We look at 16 crystals of three elements in this table. The mean nearest-neighbour distance, formation energy and density were calculated with PET-OMat-S, using UPET 0.3.1. The mean atomic mass is not a calculated result. It follows from the formula.

```
crystal	mean nearest-neighbour distance (Å)	formation energy (eV/atom)	mean atomic mass (u)	density (g/cm³)
ZrHfW4 (F-43m)	2.86	-0.1420	167.51	15.0
In4AuSb5 (Cm)	2.80	-0.0424	126.50	6.0
Zr2AgPt (P4/mmm)	2.92	-0.4854	121.35	10.3
ZnTl2Br4 (P2_1)	2.70	-1.0417	113.39	5.1
LaRu2As2 (I4/mmm)	2.62	-0.7578	98.18	8.5
Hf2TaC3 (Immm)	2.28	-0.9260	95.66	13.2
VCo2Pb (Heusler)	2.66	0.2940	94.00	10.8
Zr3W2Si3 (P6_3/mcm)	2.68	-0.6319	90.70	8.8
Zn3HgSe4 (Cm)	2.51	-0.5608	89.08	5.8
CrAuS2 (P-3m1)	2.52	-0.2201	78.27	7.5
Ni3Cu3Sn2 (Pm)	2.58	-0.1022	75.52	9.3
WMoSi4 (P2_1/m)	2.61	-0.4101	65.36	8.0
BaLiP (P-62m)	3.04	-0.8550	58.41	3.7
Cu6AsP3 (R-3m)	2.33	0.1111	54.91	5.7
MnCrP2 (P-3m1)	2.32	-0.4989	42.22	5.6
ZnCN2 (I-42d)	1.42	-0.1469	26.35	3.2
```

VCo2Pb has the highest formation energy in the table, at 0.2940 eV/atom. ZnTl2Br4 has the lowest formation energy, at −1.0417 eV/atom. In this table, the formation energy and the density show no clear relation.